Table of substitution energy and change in volume per atom for point defects in crystals that contain bismuth

Scope: 10 point defects in crystals that contain bismuth. Quantities: substitution energy and change in volume per atom. Method: rVV10, run in the unnamed code.

| crystal | crystal structure | defect | substitution energy (eV) | change in volume (%) |
|---|---|---|---|---|
| Bi4Se3 | R-3m | Ge-doped, cell of 28 atoms | 0.312 | -1.53 |
| Bi3SbTe5Se | R3m | S-doped, cell of 40 atoms | -0.079 | -0.41 |
| Bi3Se4 | R-3m | P-doped, cell of 28 atoms | 0.524 | -1.04 |
| GeSnBi4Te8 | C2/m | Sb-doped, cell of 28 atoms | 0.678 | -0.77 |
| Bi2Te2S | R-3m | Br-doped, cell of 35 atoms | -0.516 | 0.29 |
| Bi4Sb2Te8S | C2/m | Sn-doped, cell of 30 atoms | 0.144 | -0.81 |
| Bi4Sb2Te9 | C2/m | Sc-doped, cell of 30 atoms | -2.537 | -0.66 |
| Ge3Bi2Te6 | Cm | B-doped, cell of 33 atoms | 2.244 | -0.75 |
| GeBi2Sb2Te7 | P3m1 | Sn-doped, cell of 36 atoms | -0.096 | -0.15 |
| SiBi4Te7 | P-3m1 | Sn-doped, cell of 48 atoms | 0.073 | -0.42 |

As a rule, the substitution energy is lower for the crystals whose change in volume per atom is larger. B-doped Ge3Bi2Te6 departs from the tendency relative to Ge-doped Bi4Se3: a larger change in volume per atom (-0.75 % against -1.53 %) with a higher substitution energy (2.244 eV against 0.312 eV). Br-doped Bi2Te2S has the largest change in volume per atom in the table, 0.29 %, and Ge-doped Bi4Se3 the smallest, -1.53 %. For the 3 crystals that contain selenium, the mean change in volume per atom is -0.99 %, compared with -0.47 % for the others.

Defect energies are for neutral defects, with atoms exchanged with the pure elements.